Listed below are the maximum atomic spin moment, volume per atom and formation energy of 8 crystals that contain arsenic. None of the values is taken from experiment: each was calculated with PBE, with VASP 6.6.1 used for the runs.

| crystal | structure | max. spin moment of an atom (μB) | volume per atom (Å³) | formation energy (eV/atom) |
|---|---|---|---|---|
| Co2Cu2As | P2 | 1.1 | 12.86 | 0.174 |
| Na3VAs2 | Ibam | 0.2 | 23.55 | -0.395 |
| Mg3Al9FeAs5 | P-62m | 0.0 | 17.95 | -0.180 |
| LaCo3As3 | P6_3/mmc | 0.0 | 18.39 | -0.389 |
| InCo2AgAs7 | P2_1/m | 0.0 | 20.52 | 0.054 |
| Mn2Cu2SbAs | P4mm | 2.2 | 15.25 | -0.031 |
| BaZnFeAs2 | Pnma | 2.4 | 22.52 | -0.529 |
| TiGaInAs3 | P3m1 | 0.8 | 26.08 | -0.231 |

Of the crystals listed, TiGaInAs3 has the largest volume per atom (26.08 Å³), while Co2Cu2As has the smallest volume per atom (12.86 Å³). A tendency can be seen in the table: where the volume per atom is larger, the formation energy is usually lower. The trend does not hold for InCo2AgAs7 and Mg3Al9FeAs5: although InCo2AgAs7 has the larger volume per atom of the two (20.52 Å³ against 17.95 Å³), its formation energy of 0.054 eV/atom is higher than the -0.180 eV/atom of Mg3Al9FeAs5. The same is observed for TiGaInAs3 relative to BaZnFeAs2: with 26.08 Å³ against 22.52 Å³, the volume per atom of TiGaInAs3 is larger, and yet its formation energy is higher, at -0.231 eV/atom compared with -0.529 eV/atom.